## Table of Grüneisen parameter, minimum optical phonon frequency, heat capacity at 300 K and maximum zone-centre phonon frequency without LO shift across crystals of space group Pm-3n

Using PBEsol in VASP, we computed the Grüneisen parameter, minimum optical phonon frequency, heat capacity at 300 K and maximum zone-centre phonon frequency without LO shift of 11 crystals of space group Pm-3n. The table summarizes what came out.

```
crystal,Grüneisen parameter at 300 K,min. optical phonon at Γ (cm⁻¹),isobaric heat capacity at 300 K (J/(K·mol of atoms)),"max. phonon at Γ, no LO shift (cm⁻¹)"
Cr3Si,1.59,216.7,21.64,426.63
Cr3Ge,1.71,161.1,22.78,330.72
V3Au,1.71,86.0,24.62,238.44
W3Si,1.94,108.8,23.49,326.83
Mo3Si,1.78,146.2,22.89,338.92
V3Rh,1.63,153.7,23.59,327.67
V3Pt,1.70,92.5,24.11,299.48
AlMo3,1.68,161.8,22.80,352.98
Ta3Sb,1.91,88.3,24.51,219.34
Al3Pt,3.37,88.6,24.39,532.50
V3Co,1.51,168.8,23.37,389.42
```

Sorting by minimum optical phonon frequency and by heat capacity at 300 K gives broadly opposite orders, since crystals with a higher minimum optical phonon frequency tend to have a lower heat capacity at 300 K. A counterexample: V3Co (minimum optical phonon frequency 168.8 cm⁻¹, heat capacity at 300 K 23.37 J/(K·mol of atoms)) and Cr3Ge (minimum optical phonon frequency 161.1 cm⁻¹, heat capacity at 300 K 22.78 J/(K·mol of atoms)). The minimum optical phonon frequency of V3Co is higher, yet its heat capacity at 300 K is higher. The highest minimum optical phonon frequency in the table belongs to Cr3Si, and the lowest minimum optical phonon frequency belongs to V3Au. The series Cr3Si 216.7 cm⁻¹, Mo3Si 146.2 cm⁻¹, W3Si 108.8 cm⁻¹ replaces a single element by the next one down its group, and each replacement lowers the minimum optical phonon frequency.